Calculated formation energy, Poisson's ratio and Young's modulus for crystals that contain titanium

This brief covers 12 crystals that contain titanium. For each, it gives formation energy, Poisson's ratio and Young's modulus. The values come from MACE-MPA-0 calculations run in MACE.

```
crystal      structure  formation energy (eV/atom)  Poisson's ratio  Young's modulus (GPa)
TiTaSi2         Pmc2_1                     −0.6239             0.26                  238.1
BaSrTiNbO6       F-43m                     −3.0952             0.27                  225.7
HfTiN2            P3m1                     −1.7874             0.27                  365.7
Ti2V2SiGe         P4mm                     −0.6356             0.30                  180.9
Ti3MoN4           Pmmm                     −1.4111             0.31                  320.8
TiO2              Pbca                     −3.1942             0.32                  199.3
TiPt2IrSi4          Pm                     −0.6601             0.32                  171.6
TiNbN2          P4/mmm                     −1.3499             0.32                  294.4
TiAlCo            I4mm                     −0.4376             0.33                  139.9
Ti4Pt4Si3Ge      P-43m                     −0.9296             0.34                  163.4
TiCo2Sn        Heusler                     −0.3646             0.36                  138.9
Ti3AlCu4         Im-3m                     −0.0819             0.40                   68.2
```

The Young's modulus and the Poisson's ratio tend to move in opposite directions. Crystals with a higher Young's modulus mostly have a lower Poisson's ratio. TiNbN2 and Ti2V2SiGe form an exception. TiNbN2 has a higher Young's modulus (294.4 GPa against 180.9 GPa). Its Poisson's ratio is higher all the same (0.32 against 0.30). For Poisson's ratio, Ti3AlCu4 leads with 0.40. TiTaSi2 comes last with 0.26.